**Crystals of space group C2/m: calculated maximum zone-centre phonon frequency without LO shift, transverse speed of sound and density**

Below, 13 crystals of space group C2/m are listed together with their maximum zone-centre phonon frequency without LO shift, transverse speed of sound and density, which were obtained from MACE-MPA-0+D3(BJ) calculations in MACE 0.3.16. The mean atomic mass is included for reference and follows from the formula rather than from the calculations. It should be kept in mind that the possibility of making all of these crystals is not shown by such calculations. Some of them exist only on paper.

```
crystal    mean atomic mass (u)  max. phonon at Γ, no LO shift (cm⁻¹)  transverse speed of sound (km/s)  density (g/cm³)
LaAlAu2O4                 77.98                                 640.2                              2.03            8.898
LaLuO3                    72.38                                 555.8                              2.24            8.473
YSc2In3N6                 50.61                                 513.7                              4.17            6.716
LaAlAg2O4                 55.70                                 616.9                              2.40            6.256
AlInCu2O4                 41.61                                 675.0                              2.97            5.747
LaSc4InN6                 43.13                                 609.3                              4.33            5.702
LaAlCu2O4                 44.62                                 694.3                              2.55            5.448
ScInCu2O4                 43.86                                 654.5                              2.57            5.430
YGaO3                     41.33                                 685.0                              3.22            5.025
K2LaScTe4                 96.56                                 191.3                              1.93            4.657
Sc2Se3                    65.37                                 295.1                              2.48            4.647
HfTiSn2S8                 60.02                                 338.9                              2.53            4.553
Al4GeO8                   23.73                                 854.3                              4.96            3.935
```

A tendency is seen for the transverse speed of sound to fall as the mean atomic mass rises: a higher mean atomic mass mostly goes with a lower transverse speed of sound. Against the trend, a higher mean atomic mass is found for YSc2In3N6 than for AlInCu2O4 (50.61 u and 41.61 u), whereas the transverse speed of sound of YSc2In3N6 is higher: 4.17 km/s, compared with 2.97 km/s. Although LaSc4InN6 and ScInCu2O4 have almost equal mean atomic masses (43.13 u and 43.86 u), their transverse speeds of sound are clearly different, at 4.33 km/s and 2.57 km/s.